## The maximum shift of a host atom and defect formation energy of point defects in crystals that contain boron

This table covers 18 point defects in crystals that contain boron. For each, the maximum shift of a host atom and defect formation energy were computed with SevenNet-0. SevenNet 0.13.0 was used.

```json
[
  {"crystal": "Al3GaB2As6", "crystal structure": "Cm", "defect": "Ga interstitial, cell of 37 atoms", "max. shift of a host atom (Å)": 0.956, "defect formation energy (eV)": 0.964},
  {"crystal": "AlB2N3", "crystal structure": "Cmc2_1", "defect": "N interstitial, cell of 49 atoms", "max. shift of a host atom (Å)": 0.472, "defect formation energy (eV)": 2.978},
  {"crystal": "GaB6As", "crystal structure": "C2", "defect": "B vacancy (site 12 of 12), cell of 31 atoms", "max. shift of a host atom (Å)": 0.396, "defect formation energy (eV)": 2.144},
  {"crystal": "Ga3BAs4", "crystal structure": "P-43m", "defect": "As-on-B antisite, cell of 32 atoms", "max. shift of a host atom (Å)": 0.387, "defect formation energy (eV)": 0.317},
  {"crystal": "B2CS", "crystal structure": "R3m", "defect": "S-on-C antisite, cell of 28 atoms", "max. shift of a host atom (Å)": 0.312, "defect formation energy (eV)": -0.358},
  {"crystal": "TaB2", "crystal structure": "P6/mmm", "defect": "O interstitial, cell of 25 atoms", "max. shift of a host atom (Å)": 0.302, "defect formation energy (eV)": 1.746},
  {"crystal": "Ga2BP3", "crystal structure": "Cc", "defect": "B-on-Ga antisite (site 1 of 2), cell of 36 atoms", "max. shift of a host atom (Å)": 0.300, "defect formation energy (eV)": 0.772},
  {"crystal": "AlB3P4", "crystal structure": "P-43m", "defect": "B vacancy, cell of 31 atoms", "max. shift of a host atom (Å)": 0.273, "defect formation energy (eV)": 1.026},
  {"crystal": "InB2AsP2", "crystal structure": "I-4m2", "defect": "Li interstitial, cell of 31 atoms", "max. shift of a host atom (Å)": 0.261, "defect formation energy (eV)": -0.058},
  {"crystal": "ZrAlB4", "crystal structure": "Pmmm", "defect": "Zr vacancy, cell of 23 atoms", "max. shift of a host atom (Å)": 0.195, "defect formation energy (eV)": 3.092},
  {"crystal": "AlFe2B2", "crystal structure": "Cmmm", "defect": "Fe-on-Al antisite, cell of 25 atoms", "max. shift of a host atom (Å)": 0.128, "defect formation energy (eV)": 0.328},
  {"crystal": "GaB5PN5", "crystal structure": "P3m1", "defect": "B vacancy (site 1 of 5), cell of 47 atoms", "max. shift of a host atom (Å)": 0.101, "defect formation energy (eV)": -0.208},
  {"crystal": "KBe2BO3F2", "crystal structure": "R32", "defect": "B vacancy, cell of 35 atoms", "max. shift of a host atom (Å)": 0.088, "defect formation energy (eV)": 10.873},
  {"crystal": "FeNiB2", "crystal structure": "P2_1/m", "defect": "B vacancy (site 2 of 2), cell of 31 atoms", "max. shift of a host atom (Å)": 0.080, "defect formation energy (eV)": 0.557},
  {"crystal": "LiBC5", "crystal structure": "Amm2", "defect": "B-on-C antisite (site 1 of 3), cell of 28 atoms", "max. shift of a host atom (Å)": 0.075, "defect formation energy (eV)": 0.009},
  {"crystal": "YNi2B2C", "crystal structure": "I4/mmm", "defect": "B vacancy, cell of 29 atoms", "max. shift of a host atom (Å)": 0.051, "defect formation energy (eV)": 2.327},
  {"crystal": "B3AsP2", "crystal structure": "I-4m2", "defect": "B vacancy (next to 4 P), cell of 29 atoms", "max. shift of a host atom (Å)": 0.020, "defect formation energy (eV)": 1.826},
  {"crystal": "EuB6", "crystal structure": "Pm-3m", "defect": "Eu vacancy, cell of 27 atoms", "max. shift of a host atom (Å)": 0.003, "defect formation energy (eV)": 4.167}
]
```

At the top of the range in defect formation energy stands the B vacancy in KBe2BO3F2, with 10.873 eV. At the bottom stands the S-on-C antisite in B2CS, with −0.358 eV. In this table, no clear relation is seen between defect formation energy and maximum shift of a host atom. Neutral defects are considered. The energies are for atoms exchanged with the pure elements.